We calculated densities of states at the Fermi level for 6 crystals that contain nickel with PBE, using GPAW 26.7.0, and put the results in the table below. All structures had already been relaxed with LDA before these calculations. The mean atomic mass is fixed by the formula alone and isn't an output of the calculations.

\begin{tabular}{lrr}
\hline
crystal & mean atomic mass (u) & DOS at the Fermi level (states/eV per atom) \\
\hline
NiPt (WC type) & 126.9 & 1.701 \\
NiAg (WC type) & 83.3 & 0.886 \\
CdNi (WC type) & 85.6 & 0.751 \\
NiCu (WC type) & 61.1 & 0.723 \\
ZnNi (WC type) & 62.0 & 0.700 \\
NiPdSi2 (Pmn2\_1) & 55.3 & 0.297 \\
\hline
\end{tabular}

Roughly speaking, crystals with a higher density of states at the Fermi level tend to have a higher mean atomic mass too. One exception is NiAg against CdNi: NiAg has the higher density of states at the Fermi level (0.886 states/eV per atom versus 0.751 states/eV per atom), but its mean atomic mass is lower, 83.3 u versus 85.6 u. The range of density of states at the Fermi level runs from 0.297 states/eV per atom for NiPdSi2 up to 1.701 states/eV per atom for NiPt.